# Calculated effective electron mass, mean nearest-neighbour distance and effective hole mass for crystals that contain sulfur

Effective electron mass, mean nearest-neighbour distance and effective hole mass of 8 crystals that contain sulfur, from AM05+U calculations in VASP. Mean atomic mass follows from the formula, not from the calculations.

```
crystal,electron mass (mₑ),mean nearest-neighbour distance (Å),hole mass (mₑ),mean atomic mass (u)
Al2CuAgS4 (I-42m),0.227,2.3073,0.55,44
NbCu3S4 (P-43m),1.160,2.3105,0.77,51
GaCuSeS (Cc),0.129,2.3134,0.30,61
ScAlCuAgS4 (I-4),1.422,2.3224,1.09,46
Zn3CdSe2S2 (P3m1),0.139,2.3710,0.34,66
Zn3HgSe2S2 (P3m1),0.111,2.3729,0.33,77
Mg2Zn2SeS3 (P3m1),0.209,2.3733,0.48,44
NbAg3S4 (P-43m),1.413,2.4024,0.74,68
```

ScAlCuAgS4 tops the table in effective hole mass with 1.09 mₑ, and GaCuSeS comes last with 0.30 mₑ. Crystals with a larger effective hole mass mostly have a larger effective electron mass.

An exception is NbCu3S4: its effective hole mass is larger than that of NbAg3S4 (0.77 mₑ against 0.74 mₑ), yet its effective electron mass is smaller (1.160 mₑ against 1.413 mₑ). Mean effective hole mass: 0.36 mₑ for the 4 crystals that contain selenium, 0.79 mₑ for the rest.